We calculated surface energy and mean nearest-neighbour distance for 12 films with (11-20) faces with SevenNet-0, using SevenNet, and put the results in the table below.

\begin{tabular}{lrrrr}
\hline
crystal & crystal structure & film & surface energy (J/m²) & mean nearest-neighbour distance (Å) \\
\hline
Li2F(11-20) & CdI2 type & 7.2 Å & 0.3 & 1.94 \\
ZnCoSO(11-20) & P3m1 & 6.9 Å & 0.3 & 2.00 \\
Ga2SbP(11-20) & P3m1 & 8.1 Å & 0.4 & 2.44 \\
ZnCdO2(11-20) & P3m1 & 6.8 Å & 0.6 & 1.99 \\
AgAu(11-20) & R-3m & 8.8 Å & 0.9 & 2.87 \\
AlGaIn2N4(11-20) & P3m1 & 8.4 Å & 1.1 & 1.97 \\
Al2GaNi2(11-20) & P3m1 & 6.0 Å & 1.1 & 2.42 \\
MgZnO2(11-20) & R3m & 4.8 Å & 1.1 & 1.91 \\
InN(11-20) & wurtzite & 5.3 Å & 1.2 & 2.11 \\
Ti2O(11-20) & CdI2 type & 7.4 Å & 1.6 & 2.05 \\
WMo6(11-20) & R-3 & 11.7 Å & 2.7 & 2.58 \\
GaAl3N4(11-20) & R-3m & 4.4 Å & 3.0 & 1.99 \\
\hline
\end{tabular}

There's no obvious trend connecting mean nearest-neighbour distance with surface energy in these data. The range of mean nearest-neighbour distance runs from 1.91 Å for MgZnO2(11-20) up to 2.87 Å for AgAu(11-20). If you only looked at mean nearest-neighbour distance, you'd call ZnCoSO(11-20) (2.00 Å) and GaAl3N4(11-20) (1.99 Å) alike. Their surface energy of 0.3 J/m² and 3.0 J/m² says otherwise.